Mean nearest-neighbour distance, density and effective electron mass of crystals that contain tin

For 7 crystals that contain tin I computed mean nearest-neighbour distance, density and effective electron mass at the r2SCAN level in VASP. The table gives the values.

| crystal | structure | mean nearest-neighbour distance (Å) | density (g/cm³) | electron mass (mₑ) |
|---|---|---|---|---|
| Ti4PdPt3Si3Sn | R3m | 2.54 | 8.6 | 0.6 |
| ZrSnPb2O6 | R3m | 2.12 | 8.4 | 0.4 |
| HfSnS4 | Pc | 2.54 | 5.6 | 0.6 |
| Sr3Zr2SnO9 | P4/mmm | 2.22 | 5.6 | 0.4 |
| KScSn2O6 | Pmm2 | 2.08 | 5.1 | 0.3 |
| MgSnTeSe | P3m1 | 2.73 | 4.3 | 0.2 |
| KSnSb | P6_3mc | 3.13 | 4.2 | 0.1 |

The density and the effective electron mass tend to rise together: a higher density usually comes with a larger effective electron mass. An exception is ZrSnPb2O6: its density (8.4 g/cm³) is higher than that of HfSnS4 (5.6 g/cm³), yet its effective electron mass (0.4 mₑ) is smaller than that of HfSnS4 (0.6 mₑ).